Band gap, formation energy and mean nearest-neighbour distance across crystals of space group Pm that contain bromine

Here are 8 crystals of space group Pm that contain bromine with their band gap, formation energy and mean nearest-neighbour distance. The values come from PBEsol calculations run in VASP 6.6.1. Bear in mind that some of these crystals exist only on paper, and calculations like these don't show which ones can be made.

| crystal | band gap (eV) | formation energy (eV/atom) | mean nearest-neighbour distance (Å) |
|---|---|---|---|
| Sc2Br3Cl3 | 2.33 | -1.967 | 2.560 |
| CsKAg4IBrCl4 | 2.09 | -0.935 | 2.718 |
| BaSr3Br2N2 | 1.52 | -1.406 | 2.771 |
| FeNiP2Br2 | 0.00 | -0.276 | 2.254 |
| VMnP2Br2 | 0.00 | -0.362 | 2.321 |
| VMnAs2Br2 | 0.00 | -0.314 | 2.438 |
| VMnSb2Br2 | 0.00 | -0.224 | 2.513 |
| VMnBi2Br2 | 0.00 | -0.156 | 2.626 |

Crystals with a higher formation energy mostly have a smaller band gap, though not in every case. It doesn't hold for CsKAg4IBrCl4 and BaSr3Br2N2. With -0.935 eV/atom against -1.406 eV/atom, CsKAg4IBrCl4 has the higher formation energy of the two, yet its band gap (2.09 eV) is larger than that of BaSr3Br2N2 (1.52 eV). Look at VMnP2Br2 -0.362 eV/atom, VMnAs2Br2 -0.314 eV/atom, VMnSb2Br2 -0.224 eV/atom, VMnBi2Br2 -0.156 eV/atom: one element changes down a group, and the formation energy increases every time.